**Fermi velocity and volume per atom across crystals of space group Amm2**

Here we have 6 crystals of space group Amm2, and the table gives their Fermi velocity and volume per atom as we calculate them with PBEsol in VASP 6.6.1. Unlike the other columns, the mean atomic mass follows from the formula rather than from the calculations.

```
crystal  mean Fermi velocity (×10⁵ m/s)  mean atomic mass (u)  volume per atom (Å³)
LaNiC2                             2.92                  55.4                13.488
ScTiPt2                            3.21                 120.7                16.726
LuNiC2                             3.90                  64.4                11.221
CuPt                               4.50                 129.3                14.115
Ca2CdSb                            4.82                  78.6                28.867
BaCdPb2                            5.77                 166.0                35.338
```

If we compare any two crystals, the one with the higher Fermi velocity most often has the larger volume per atom as well. Compare LuNiC2 with LaNiC2. With 3.90 ×10⁵ m/s against 2.92 ×10⁵ m/s, LuNiC2 has the higher Fermi velocity, yet its volume per atom of 11.221 Å³ comes out smaller than the 13.488 Å³ we find for LaNiC2. The volume per atom runs from 11.221 Å³ for LuNiC2 up to 35.338 Å³ for BaCdPb2.